The table below holds defect formation energy and density of states near the Fermi level for 10 point defects in crystals that contain sulfur. All values were calculated with PBE using VASP.

| crystal | crystal structure | defect | defect formation energy (eV) | DOS within 0.4 eV of the Fermi level (states/eV per atom) |
|---|---|---|---|---|
| Li2CuS2 | P-4m2 | Li vacancy (site 1 of 2), −1.5% biaxial strain in the (001) plane, cell of 29 atoms | 3.03 | 0.56 |
| Co2CuS4 | spinel | Co-on-Cu antisite, cell of 28 atoms | -0.12 | 0.54 |
| NbWSeS3 | – | W vacancy, sheet, cell of 35 atoms | 5.17 | 0.48 |
| CuS2 | Pa-3 | S interstitial, cell of 25 atoms | 2.65 | 0.43 |
| LiZr4CuS8 | F-43m | Cu-on-S antisite (next to 1 Li and 3 Zr), cell of 28 atoms | 3.89 | 0.43 |
| Cu2MoSnS6 | R3 | Cu vacancy (3-fold site), cell of 29 atoms | 1.18 | 0.42 |
| Nb4PC2S | P-6m2 | S vacancy, +2.4% biaxial strain in the (0001) plane, cell of 31 atoms | 2.41 | 0.40 |
| NbSnS2 | P6_3/mmc | Sn-on-Nb antisite, cell of 32 atoms | 5.07 | 0.39 |
| Zr2CS | P6_3/mmc | S interstitial, cell of 33 atoms | 5.06 | 0.26 |
| Ag3AsS4 | P-43m | Ag interstitial, cell of 33 atoms | 0.53 | 0.17 |

In this set, density of states near the Fermi level does not follow defect formation energy in any clear way. The 3 crystals that contain niobium average 4.22 eV in defect formation energy. The others average 2.32 eV. Of all entries, the W vacancy in NbWSeS3 has the highest defect formation energy and the Co-on-Cu antisite in Co2CuS4 the lowest (5.17 eV and -0.12 eV).

All defects are neutral, and defect energies are given for exchange of atoms with the pure elements.